**Calculated band gaps for crystals that contain titanium**

For 12 crystals that contain titanium we calculated the band gaps with PBE+U, using SIESTA, and the results are collected in the following table. The crystal structures had been relaxed with PBEsol before these calculations. Note for the mean atomic mass: it comes from the formula alone, not from the calculations.

```
crystal               structure  mean atomic mass (u)  band gap (eV)
SrTiO3                     P4mm                    37          2.202
MgTiO3                   I4/mcm                    24          2.691
Ba3Ti2SnO9                 Pmm2                    51          2.276
Li2TiWO6                   P4/m                    34          1.700
BaTiAl2O6                   R32                    34          1.590
Ba2SrTi4PbO12            I4/mmm                    48          2.249
BaSrTiSnO6                 Pmmm                    49          2.477
LiTi2InO6                    R3                    31          3.693
HfTiSiSnO8                 Pmmm                    42          1.750
ZrTi3O8                   P-4m2                    30          2.575
BaTiO3         cubic perovskite                    47          2.220
SrTiO3         cubic perovskite                    37          2.184
```

Of the crystals in the table, LiTi2InO6 has the largest band gap, at 3.693 eV, and BaTiAl2O6 has the smallest band gap, at 1.590 eV. For these crystals, the band gap and the mean atomic mass seem to vary independently of each other.